Crystals of space group Pa-3 that contain antimony: formation energies

We calculated the formation energies of 7 crystals of space group Pa-3 that contain antimony with PBE, using VASP 6.6.1. The results are listed below. Mean atomic masses need no calculation of the kind above. They are read off the chemical formula.

| crystal | formation energy (eV/atom) | mean atomic mass (u) |
|---|---|---|
| CoSb2 | -0.021 | 101 |
| LiSb2 | 0.083 | 83 |
| PtSb2 | -0.475 | 146 |
| BaSb2 | -0.247 | 127 |
| PdSb2 | -0.337 | 117 |
| GaSb | -0.057 | 96 |
| AuSb2 | -0.081 | 147 |

Crystals with a higher formation energy mostly have a lower mean atomic mass. The tendency does not hold for AuSb2 and PdSb2. Although AuSb2 has a higher formation energy (-0.081 eV/atom against -0.337 eV/atom), its mean atomic mass of 147 u is higher than the 117 u of PdSb2. LiSb2 has the highest formation energy in the table, 0.083 eV/atom, and PtSb2 has the lowest formation energy, -0.475 eV/atom.